Films with (11-20) faces: work function and density of states near the Fermi level

The values below are calculated with PBEsol in VASP and cover the work function and density of states near the Fermi level of 16 films with (11-20) faces. Before these calculations, the crystal structures are relaxed with PBE.

```
crystal          crystal structure                    film  work function (eV)  DOS within 0.2 eV of the Fermi level (states/eV per atom)
Sr2N(11-20)                   R-3m                   9.6 Å               2.266                                                      0.413
Al4CoRu(11-20)                R-3m                   8.1 Å               4.494                                                      0.621
ZnSiAsP(11-20)                 R3m                   9.7 Å               4.920                                                      0.244
CuAuSn2(11-20)               P-3m1                   8.6 Å               4.513                                                      0.482
MoN(11-20)                 WC type                   4.3 Å               4.166                                                      0.739
Si3C(11-20)                   P3m1                   5.1 Å               5.177                                                      0.477
Li2Ag(11-20)                   R3m                   5.9 Å               3.050                                                      0.337
Nb2CO(11-20)                 P-6m2                   9.0 Å               4.065                                                      0.648
Sc2SeC(11-20)                 R-3m                   5.3 Å               3.674                                                      0.409
AuPdSnPb(11-20)                  –  8 Å, Pb at the surface               4.185                                                      0.662
GeBi(11-20)                      –  9 Å, Ge at the surface               4.385                                                      0.390
NiPdBi2(11-20)               P-3m1                   8.5 Å               4.396                                                      0.629
In3NiAg(11-20)                P3m1                   7.0 Å               4.277                                                      0.482
SiGe2C(11-20)                 P3m1                   5.4 Å               5.011                                                      0.619
MoP(11-20)                 WC type                  11.3 Å               4.652                                                      0.745
CoAuAs2(11-20)               P-3m1                   7.7 Å               4.962                                                      0.662
```

The density of states near the Fermi level ranges from 0.244 states/eV per atom for ZnSiAsP(11-20) to 0.745 states/eV per atom for MoP(11-20). Knowing the density of states near the Fermi level of a crystal here says little about its work function.